**Table of calculated minimum optical phonon frequencies: crystals of two elements**

This memo collects calculated minimum optical phonon frequencies for 9 crystals of two elements. The calculations were run with optB88-vdW in VASP. The mean atomic mass is taken from the formula of each crystal and was not calculated.

```json
[
  {"crystal": "PbO (P4/nmm)", "mean atomic mass (u)": 111.6, "min. optical phonon at Γ (cm⁻¹)": 81.79},
  {"crystal": "RuSi2 (fluorite)", "mean atomic mass (u)": 52.4, "min. optical phonon at Γ (cm⁻¹)": 234.57},
  {"crystal": "NbP (I4_1md)", "mean atomic mass (u)": 61.9, "min. optical phonon at Γ (cm⁻¹)": 175.15},
  {"crystal": "K3Bi (Fm-3m)", "mean atomic mass (u)": 81.6, "min. optical phonon at Γ (cm⁻¹)": 58.94},
  {"crystal": "MoTe2 (P6_3/mmc)", "mean atomic mass (u)": 117.0, "min. optical phonon at Γ (cm⁻¹)": 22.53},
  {"crystal": "AgI (P4/nmm)", "mean atomic mass (u)": 117.4, "min. optical phonon at Γ (cm⁻¹)": 27.20},
  {"crystal": "MoO2 (R3m)", "mean atomic mass (u)": 42.6, "min. optical phonon at Γ (cm⁻¹)": 461.71},
  {"crystal": "Mg2Si (antifluorite)", "mean atomic mass (u)": 25.6, "min. optical phonon at Γ (cm⁻¹)": 256.97},
  {"crystal": "WSi2 (P6_222)", "mean atomic mass (u)": 80.0, "min. optical phonon at Γ (cm⁻¹)": 142.41}
]
```

- The minimum optical phonon frequency and the mean atomic mass mostly move in opposite directions. A crystal with a higher minimum optical phonon frequency usually has a lower mean atomic mass.
- Compare PbO and K3Bi: the minimum optical phonon frequency is higher for PbO (81.79 cm⁻¹ as opposed to 58.94 cm⁻¹), yet the mean atomic mass of PbO is higher, at 111.6 u against 81.6 u.
- The highest minimum optical phonon frequency in the table belongs to MoO2 (461.71 cm⁻¹), and the lowest belongs to MoTe2 (22.53 cm⁻¹).